Change in volume per atom, density of states near the Fermi level and distance to the site's neighbours, computed for aluminium-doped crystals

Here are 11 aluminium-doped crystals, and for each one we've got the change in volume per atom, density of states near the Fermi level and distance to the site's neighbours, computed with PBEsol using VASP.

```
crystal   crystal structure                                                                defect  change in volume (%)  DOS within 0.4 eV of the Fermi level (states/eV per atom)  mean distance to neighbours (Å)
Si3Ge2Sn               P3m1                                            Al-doped, cell of 24 atoms                  0.73                                                       0.11                           2.4952
HfSi2                  Cmcm                                            Al-doped, cell of 30 atoms                  0.42                                                       0.22                           2.7087
CoNiSi4                R-3m                                            Al-doped, cell of 24 atoms                  0.92                                                       0.22                           2.5362
TaSiAs               P4/nmm                                            Al-doped, cell of 24 atoms                  0.72                                                       0.24                           2.5827
Co3NiSi8              Pm-3m                                            Al-doped, cell of 24 atoms                  4.19                                                       0.25                           2.4865
CoSi2                  R-3m  Al-doped, −2.25% biaxial strain in the (111) plane, cell of 24 atoms                  2.28                                                       0.26                           2.4558
HfTi3Si8               Amm2                                            Al-doped, cell of 36 atoms                  0.33                                                       0.27                           2.7714
Zn7Mo                 Fm-3m                                            Al-doped, cell of 32 atoms                  0.44                                                       0.27                           2.7399
GeFe2O4              spinel                                            Al-doped, cell of 28 atoms                 -0.80                                                       0.44                           1.7836
Cu2GeO4            I4_1/amd                                            Al-doped, cell of 28 atoms                 -0.75                                                       0.49                           1.7899
MoSiC2                P-4m2                                            Al-doped, cell of 32 atoms                 -0.43                                                       0.59                           2.0282
```

Change in volume per atom and density of states near the Fermi level mostly pull in opposite directions in this table. Al-doped CoSi2 and Al-doped HfSi2 don't follow the trend. The change in volume per atom of Al-doped CoSi2 is 2.28 %, that of Al-doped HfSi2 0.42 %, yet Al-doped CoSi2 has the higher density of states near the Fermi level: 0.26 states/eV per atom against 0.22 states/eV per atom.

The highest density of states near the Fermi level in the table belongs to Al-doped MoSiC2, at 0.59 states/eV per atom, and the lowest to Al-doped Si3Ge2Sn, at 0.11 states/eV per atom. Take the 8 crystals that contain silicon: mean density of states near the Fermi level 0.27 states/eV per atom. The others: mean density of states near the Fermi level 0.40 states/eV per atom.